### Results for crystals that contain sulfur: elastic constant C44, elastic constant C13 and density of states near the Fermi level

Calculations with r2SCAN, carried out in VASP, gave the elastic constant C44, elastic constant C13 and density of states near the Fermi level of 6 crystals that contain sulfur shown in the table. The mean atomic mass was not calculated but followed directly from the formula of each crystal.

```
crystal    structure  C44 (GPa)  C13 (GPa)  DOS within 0.2 eV of the Fermi level (states/eV per atom)  mean atomic mass (u)
VS            I4_1md        108      96.99                                                       0.81                    42
SnSF2         P4/mmm         25       3.88                                                       0.74                    47
NbS           I4_1md        101     123.97                                                       0.54                    62
TaS           I4_1md        104     146.97                                                       0.46                   107
BeAg2PbS4      I-42m         25      55.99                                                       0.24                    70
TaS4          P4/mcc         45      18.82                                                       0.20                    62
```

The elastic constant C13 ranged from 3.88 GPa for SnSF2 to 146.97 GPa for TaS. On the whole, the elastic constant C44 and the elastic constant C13 rose together: crystals whose elastic constant C44 was higher mostly also had a higher elastic constant C13. An exception was VS, whose elastic constant C44 of 108 GPa exceeded the 101 GPa of NbS, while its elastic constant C13 of 96.99 GPa was lower than the 123.97 GPa of NbS. The elastic constant C13 rose steadily down the group, as shown by the series VS 96.99 GPa, NbS 123.97 GPa, TaS 146.97 GPa.